### Computed band gap and effective electron mass for crystals that contain strontium

For 8 crystals that contain strontium, the band gap and effective electron mass were calculated with LAK. The calculations were performed with VASP 6.6.1, and the results are collected in the table. The crystal structures were relaxed beforehand with PBE. Unlike the other columns, the mean atomic mass is not obtained from the calculations but from the formula of each crystal.

```
crystal        structure  mean atomic mass (u)  band gap (eV)  electron mass (mₑ)
Sr3Ti2SnO9        P4/mmm                 41.42            2.4               0.718
Sr2ZnMoO6          Fm-3m                 43.26            2.6               1.702
Sr4ZrHfTi2O12     I4/mmm                 45.40            2.9               0.756
Sr3Zr2O7          I4/mmm                 46.44            3.9               0.564
BaSrZr2O6           Pmma                 50.34            3.9               0.535
Sr2LaRuO6            R-3                 51.12            1.4               0.977
Sr3Hf2O7          I4/mmm                 60.99            4.4               0.535
Rb2Sr2I3Cl3         Pmmm                 83.32            4.0               0.411
```

The band gaps and effective electron masses in the table are broadly anticorrelated: crystals with a larger band gap mostly show a smaller effective electron mass. An exception to this trend is Sr2ZnMoO6: its band gap is larger than that of Sr3Ti2SnO9 (2.6 eV vs 2.4 eV), yet its effective electron mass is larger (1.702 mₑ vs 0.718 mₑ). The largest band gap in the table is found for Sr3Hf2O7, at 4.4 eV, and the smallest for Sr2LaRuO6, at 1.4 eV.